Crystals with the cubic Laves structure and their calculated formation energy, density and volume per atom

For 11 crystals with the cubic Laves structure, the table gives the formation energy, density and volume per atom as obtained from PBEsol calculations carried out with the unnamed plane-wave code. No calculation enters the mean atomic mass. It follows from the formula of each crystal.

| crystal | formation energy (eV/atom) | density (g/cm³) | mean atomic mass (u) | volume per atom (Å³) |
|---|---|---|---|---|
| Ir2W | 0.32 | 20.701 | 189 | 15.20 |
| Au2Ge | 0.22 | 13.543 | 156 | 19.07 |
| NbMo2 | 0.11 | 9.417 | 95 | 16.74 |
| Cu2Sn | 0.02 | 9.007 | 82 | 15.10 |
| InCu2 | −0.03 | 9.271 | 81 | 14.44 |
| NbCr2 | −0.03 | 8.067 | 66 | 13.51 |
| Cu2Pt | −0.04 | 14.342 | 107 | 12.43 |
| NaBi2 | −0.14 | 7.283 | 147 | 33.51 |
| KBi2 | −0.30 | 7.197 | 152 | 35.15 |
| RbBi2 | −0.31 | 7.720 | 168 | 36.09 |
| CsBi2 | −0.33 | 8.181 | 184 | 37.27 |

Of the crystals listed, CsBi2 has the largest volume per atom, 37.27 Å³, and Cu2Pt the smallest, 12.43 Å³. The volume per atom and the mean atomic mass go roughly hand in hand: a larger volume per atom usually comes with a higher mean atomic mass. An exception is found in KBi2 and Ir2W, where the crystal with the larger volume per atom, KBi2 (35.15 Å³ against 15.20 Å³), has the lower mean atomic mass, 152 u against 189 u. A further exception is found for Cu2Sn and Cu2Pt. The volume per atom of Cu2Sn is larger (15.10 Å³ against 12.43 Å³), yet its mean atomic mass is lower (82 u against 107 u). Ir2W and Cu2Sn have nearly the same volume per atom (15.20 Å³ and 15.10 Å³), but clearly different values of mean atomic mass, 189 u and 82 u.